**Band gaps in crystals of three elements**

For 13 crystals of three elements, the band gaps given below were calculated with PBE0@PBE, using GPAW. The structures used here had been relaxed previously with a separate method, r2SCAN. The mean atomic mass is determined by the formula and requires no calculation.

```
crystal              band gap (eV)  mean atomic mass (u)
Cd6TeSe5 (Cm)                1.791                   100
Sr3BiN (Pm-3m)               1.738                    97
Li2TlSb (Heusler)            0.962                    85
Ba2PbO4 (Pbam)               3.268                    78
Y2Br3N (Ibam)                4.892                    72
Na3Ag3As2 (R-3m)             1.418                    68
SrMgSe2 (P4/mmm)             2.380                    67
W3MoO12 (Amm2)               2.602                    52
RbNbN2 (R-3m)                2.455                    52
Ca4HfN4 (P-1)                2.905                    44
NbO2F (P4/mmm)               3.663                    36
SrHF (half-Heusler)          6.602                    36
LiNO3 (R-3c)                 6.034                    14
```

In general, the mean atomic mass is lower where the band gap is larger. Although Y2Br3N has a larger band gap than W3MoO12 (4.892 eV and 2.602 eV), its mean atomic mass of 72 u is higher than the 52 u of W3MoO12.